# Band gaps for a set of crystals of space group Cmc2_1

For this exercise we took 7 crystals of space group Cmc2_1 and calculated their band gaps with r2SCAN0, using VASP. The results are in the table. The structures used here came from an earlier relaxation with r2SCAN. The mean atomic mass in the table was not a result of the calculations. It followed directly from the chemical formula.

| crystal | band gap (eV) | mean atomic mass (u) |
|---|---|---|
| Ga3As2N | 2.46 | 62.2 |
| Na2GeO3 | 5.99 | 27.8 |
| Si2N2O | 7.64 | 20.0 |
| Na2VO3 | 4.11 | 24.2 |
| Ag2GeS3 | 2.59 | 64.1 |
| Na2SiO3 | 6.86 | 20.3 |
| Na2GeS3 | 4.61 | 35.8 |

Of all the crystals, Si2N2O had the largest band gap (7.64 eV), while Ga3As2N had the smallest (2.46 eV). Next we compared the mean atomic mass with the band gap. Crystals with a higher mean atomic mass mostly had a smaller band gap, though not in every case. Not all crystals followed this. Compared with Na2VO3, Na2GeO3 had a higher mean atomic mass, 27.8 u against 24.2 u, and still a larger band gap, 5.99 eV against 4.11 eV. Among the crystals, 4 contain oxygen. Their mean band gap was 6.15 eV, while the others had a mean band gap of 3.22 eV.